## Results for point defects in crystals that contain silicon: maximum atomic spin moment and maximum gap near the Fermi level

The table lists the maximum atomic spin moment and maximum gap near the Fermi level of 12 point defects in crystals that contain silicon, calculated with PBE in GPAW 26.7.0.

```
crystal    crystal structure                                                                defect  max. spin moment of an atom (μB)  max. gap near the Fermi level (eV)
BaTiSi3O9              P-6c2                                     Ba interstitial, cell of 29 atoms                             0.934                                 4.1
Si3GeO8                 P2/m                                                               6.25% N                             0.298                                 2.0
Si2N2O                Cmc2_1                                            Se-doped, cell of 30 atoms                             0.240                                 2.5
Si3N4                  I-43d                                          Si vacancy, cell of 27 atoms                             0.235                                 3.3
Si2GeN4                   Pm                                                               6.25% C                             0.227                                 2.3
MgSiO3                   R32                                          Mg vacancy, cell of 39 atoms                             0.227                                 4.3
HfSi2SnO8              I-4m2                                          Sn vacancy, cell of 47 atoms                             0.214                                 2.6
SiO2                P4_12_12                                                                25% Sb                             0.183                                 3.3
Y2SiGeO7                  Cm                                            Cl-doped, cell of 33 atoms                             0.174                                 2.7
ZnSiN2                  P3m1  Sb-doped, +1.2% biaxial strain in the (0001) plane, cell of 36 atoms                             0.138                                 0.7
ZrHfSi2O8              I-4m2                                                               16.7% B                             0.128                                 4.3
Mg2SiGeO6                 R3                                            In-doped, cell of 40 atoms                             0.055                                 3.7
```

The data gave no indication that the maximum atomic spin moment and the maximum gap near the Fermi level were related. The largest maximum atomic spin moment in the set belonged to the Ba interstitial in BaTiSi3O9, at 0.934 μB, while In-doped Mg2SiGeO6 had the smallest maximum atomic spin moment, at 0.055 μB.